## Calculated volume per atom, minimum direct gap and density of crystals of space group P-3m1

This table presents the volume per atom, minimum direct gap and density of 8 crystals of space group P-3m1. The values were computed with r2SCAN+rVV10 using VASP. Unlike the other columns, the mean atomic mass is determined by the formula alone and was not calculated.

```
crystal    volume per atom (Å³)  mean atomic mass (u)  minimum direct gap (eV)  density (g/cm³)
BeSe                     18.505                    44                      4.7            3.948
CdGe2Cl6                 25.029                    52                      3.1            3.467
BSbN2                    13.993                    40                      2.2            4.764
Ge2Bi2Te5                31.169                   133                      0.8            7.111
MgZn2O3                   9.528                    34                      2.6            5.898
Sc2CCl2                  18.075                    35                      1.4            3.175
Sc2Ge2O5                 12.855                    35                      1.1            4.524
GeAs4Te6S                26.804                    97                      0.4            6.040
```

The volume per atom is largest for Ge2Bi2Te5, with 31.169 Å³, and smallest for MgZn2O3, with 9.528 Å³. A larger volume per atom is usually accompanied by a higher mean atomic mass in this table. Not every crystal fits. Sc2CCl2 has a larger volume per atom than BSbN2 (18.075 Å³ against 13.993 Å³), but a lower mean atomic mass (35 u against 40 u). A mean volume per atom of 23.964 Å³ is found for the 4 entries that contain germanium, against 15.025 Å³ for the rest of the table.